Table of volume per atom and density for crystals that contain gallium

The table below lists the volume per atom and density of 9 crystals that contain gallium, calculated with PBE in VASP. No calculation was needed for the mean atomic mass, which is given by the formula. PBE usually gives volumes slightly larger than measured, and so densities that are slightly too low.

```
crystal,structure,volume per atom (Å³),mean atomic mass (u),density (g/cm³)
TiGa5Co,P4/mmm,15.47,65.1,6.99
Ga7AsP6,Imm2,21.23,53.5,4.18
GaNi3Bi,P-6m2,15.72,91.0,9.61
GaIn3N4,Pmm2,14.43,58.8,6.77
AlGaCoRu,P4mm,12.81,64.2,8.32
Al2GaBSb4,P3m1,27.16,77.7,4.75
Al2Ga3BiN6,P3m1,12.64,46.3,6.09
Ga2InN3,P-3m1,10.85,49.4,7.56
GaIn3As4,Amm2,28.15,89.2,5.26
```

In most cases, the crystal with the larger volume per atom also has the higher mean atomic mass. An example that does not fit is Ga7AsP6, whose volume per atom (21.23 Å³) is larger than that of TiGa5Co (15.47 Å³), although its mean atomic mass (53.5 u) is lower than that of TiGa5Co (65.1 u).